Calculated density of states near the Fermi level, degree of spin polarisation near the Fermi level and net spin moment per atom of crystals of four elements

Calculations with PBEsol in GPAW 26.7.0 gave the density of states near the Fermi level, degree of spin polarisation near the Fermi level and net spin moment per atom of 14 crystals of four elements. The table below shows the results. The calculations used structures relaxed beforehand with rev-vdW-DF2. The mean atomic mass is not a calculated result. It follows from the chemical formula.

| crystal | structure | DOS within 0.2 eV of the Fermi level (states/eV per atom) | degree of spin polarisation (%) | mean atomic mass (u) | net moment per atom (μB) |
|---|---|---|---|---|---|
| FeNiP2S6 | C2 | 0.43 | 77.2 | 36.88 | 0.20 |
| VPt2Se3S3 | P3m1 | 0.29 | 72.4 | 86.02 | 0.13 |
| VSnSe2S2 | P-3m1 | 0.28 | 70.7 | 65.29 | 0.17 |
| PdReSe2S2 | P3m1 | 0.59 | 66.3 | 85.78 | 0.14 |
| ReSnSe2S2 | P3m1 | 0.43 | 48.1 | 87.83 | 0.14 |
| HfVSe2S2 | P-3m1 | 0.32 | 46.7 | 75.25 | 0.16 |
| ZrReSnSe6 | P3m1 | 0.36 | 45.0 | 96.66 | 0.10 |
| VWSe3S | P3m1 | 0.35 | 40.7 | 83.96 | 0.12 |
| FePdAsCl | Pmm2 | 0.86 | 39.4 | 68.16 | 0.73 |
| FeNiAsCl | Pmm2 | 0.98 | 38.0 | 56.23 | 0.68 |
| FeReSe2S2 | P3m1 | 0.83 | 35.8 | 77.35 | 0.23 |
| CoSbSO2 | Pmm2 | 0.41 | 34.5 | 48.95 | 0.47 |
| ReWTeSe3 | P3m1 | 0.53 | 10.2 | 122.43 | 0.05 |
| Mn2As3P2Cl3 | P31m | 0.17 | 5.0 | 50.29 | 0.86 |

The net spin moment per atom of Mn2As3P2Cl3 is 0.86 μB. This is the largest value in the table. The net spin moment per atom of ReWTeSe3 is the smallest, at 0.05 μB. Most crystals with a higher mean atomic mass show a smaller net spin moment per atom. The tendency does not hold for FePdAsCl and FeNiP2S6. The mean atomic mass of FePdAsCl is higher: 68.16 u against 36.88 u. But its net spin moment per atom is larger: 0.73 μB against 0.20 μB. An additional exception involves ReSnSe2S2 and VWSe3S. ReSnSe2S2 has a higher mean atomic mass, with 87.83 u against 83.96 u for VWSe3S. Its net spin moment per atom of 0.14 μB is nevertheless larger than the 0.12 μB of VWSe3S.